**Calculated values of volume per atom and density for crystals of space group P4/mmm**

Calculations with PBE in the unnamed plane-wave code were made for 12 crystals of space group P4/mmm, and the volume per atom and density obtained from them are listed below.

```
crystal    volume per atom (Å³)  density (g/cm³)
TiPt5                      16.5             17.2
Hf3Ta2F                    18.9             13.4
Hf3TiN4                    11.3             11.7
TaGa2                      18.8              9.4
RbReB2                     16.9              7.2
In3As                      26.2              6.6
PdRuGe3                    23.5              6.0
GaBiSe4                    30.4              5.4
ScGa2AsP2                  21.7              4.1
Mg5SiSb2                   24.6              3.3
Ca                         42.7              1.6
RbNa                       61.6              1.5
```

The highest density in the table was that of TiPt5, 17.2 g/cm³, and the lowest was that of RbNa, 1.5 g/cm³. The density and the volume per atom largely ran against each other: a higher density usually came with a smaller volume per atom. An exception was found in In3As and ScGa2AsP2. Although the density was higher for In3As (6.6 g/cm³) than for ScGa2AsP2 (4.1 g/cm³), the volume per atom of In3As was larger: 26.2 Å³ against 21.7 Å³. In3As was the denser of the two even though its volume per atom was larger. The reason was the mass of its atoms: their mean mass was 105 u, against 54 u for ScGa2AsP2, and density is the mean atomic mass divided by the volume per atom. Hf3Ta2F and RbReB2 also ran against the tendency. Hf3Ta2F had the higher density, 13.4 g/cm³ against 7.2 g/cm³, but its volume per atom was larger, 18.9 Å³ compared with 16.9 Å³. Although the atoms of Hf3Ta2F took up more room than those of RbReB2, Hf3Ta2F had the higher density. This was because its atoms were heavier on average, 153 u compared with 73 u, and density is mean atomic mass over volume per atom.